The table lists the lattice parameter b, density and estimated Vickers hardness of 8 crystals of space group Pmn2_1, all calculated with MACE-MPA-0 in MACE 0.3.16.

| crystal | b (Å) | density (g/cm³) | estimated Vickers hardness (GPa) |
|---|---|---|---|
| GaInSb2 | 9.073 | 5.417 | 3 |
| AlGaInSb3 | 8.956 | 5.026 | 3 |
| InBAsP | 7.730 | 4.901 | 4 |
| Ga2PN | 6.272 | 4.773 | 5 |
| GaAlSb2 | 8.765 | 4.732 | 4 |
| Al2SbAs | 8.421 | 3.955 | 4 |
| AlGaPN | 6.167 | 3.774 | 7 |
| Al2PN | 6.312 | 2.772 | 8 |

As the estimated Vickers hardness grows, the lattice parameter b tends to fall, though not in every case. Al2PN and Ga2PN go against this tendency. Al2PN has the higher estimated Vickers hardness (8 GPa against 5 GPa), yet its lattice parameter b, 6.312 Å, is larger than that of Ga2PN, 6.272 Å. The 3 crystals that contain nitrogen have a mean estimated Vickers hardness of 7 GPa, the others one of 4 GPa.